Here is a table of 15 crystals that contain titanium with their band gap and effective hole mass, all calculated with PBEsol in SIESTA. Before these calculations, the structures had been relaxed with a different method, r2SCAN.

| crystal | structure | band gap (eV) | hole mass (mₑ) |
|---|---|---|---|
| BaSrTi2O6 | Pmm2 | 1.920 | 1.14 |
| ZrTiO4 | Pmmm | 1.847 | 2.11 |
| HfTiPb2O6 | Amm2 | 2.682 | 0.51 |
| TiO2 | C2/m | 2.737 | 3.73 |
| Ti2SnPbO6 | P4mm | 0.856 | 0.48 |
| Na2Ti3Cl8 | R3m | 0.379 | 4.82 |
| Ti4NiPt3Ge4 | R3m | 0.809 | 0.81 |
| LiLaTi2O6 | I-42m | 2.045 | 2.21 |
| ZrHf2TiO8 | Pmm2 | 2.688 | 1.62 |
| TiAl2PbO6 | R32 | 0.841 | 1.57 |
| ZrHf2TiO8 | I-42m | 3.341 | 1.54 |
| TiRuO3 | R3c | 0.471 | 0.92 |
| LaTiNO2 | I2_12_12_1 | 1.255 | 0.86 |
| HfTiO4 | P2_12_12 | 2.670 | 2.15 |
| TiO2 | I4_1/amd | 2.049 | 1.38 |

I could not see any consistent connection between the band gaps and the effective hole masses in this set. The mean effective hole mass is 0.85 mₑ for the 3 crystals that contain lead and 1.94 mₑ for all the others. TiO2 (C2/m) and ZrHf2TiO8 (Pmm2) have nearly the same band gap (2.737 eV and 2.688 eV), but their effective hole masses differ clearly, at 3.73 mₑ and 1.62 mₑ. Looking at the effective hole mass, the range runs from 0.48 mₑ for Ti2SnPbO6 up to 4.82 mₑ for Na2Ti3Cl8.